# Table of band gaps for crystals that contain cadmium

The table below gives the band gaps of 14 crystals that contain cadmium, calculated with PBEsol in Quantum ESPRESSO 7.5. The crystal structures were relaxed beforehand with a different method, r2SCAN. The mean atomic mass follows from the formula of each crystal and was not calculated.

| crystal | structure | band gap (eV) | mean atomic mass (u) |
|---|---|---|---|
| Cd3Hg2Te4Se | I-4m2 | 0.000 | 132.8 |
| Zn2Cd3Te5 | Imm2 | 0.677 | 110.6 |
| CdGe2Te3 | P-3m1 | 0.000 | 106.7 |
| Zn2Cd3Te4Se | I-4m2 | 0.567 | 105.7 |
| CdSnSe2 | P4/mmm | 0.000 | 97.3 |
| ZnCdIN | R3m | 0.000 | 79.7 |
| BaCdPF | P4/nmm | 1.045 | 74.9 |
| HfCdO3 | C2/m | 2.500 | 67.8 |
| MgIn4CdS8 | F-43m | 1.371 | 60.9 |
| CdZnS2 | P4/mmm | 0.000 | 60.5 |
| ScCdS2Cl | P2/m | 1.031 | 51.4 |
| YNbCd2O6 | Cc | 2.603 | 50.3 |
| CdF2 | fluorite | 2.893 | 50.1 |
| Mg5CdO6 | P4/mmm | 1.354 | 27.5 |

As a rule, the crystals with a larger band gap have a lower mean atomic mass, though the rule is not strict. The tendency does not hold everywhere. Take Zn2Cd3Te5 and ZnCdIN: Zn2Cd3Te5 has the larger band gap, 0.677 eV against 0.000 eV, but its mean atomic mass of 110.6 u is higher than the 79.7 u of ZnCdIN. The mean band gap is 2.152 eV for the 3 crystals that contain oxygen and 0.689 eV for all the others.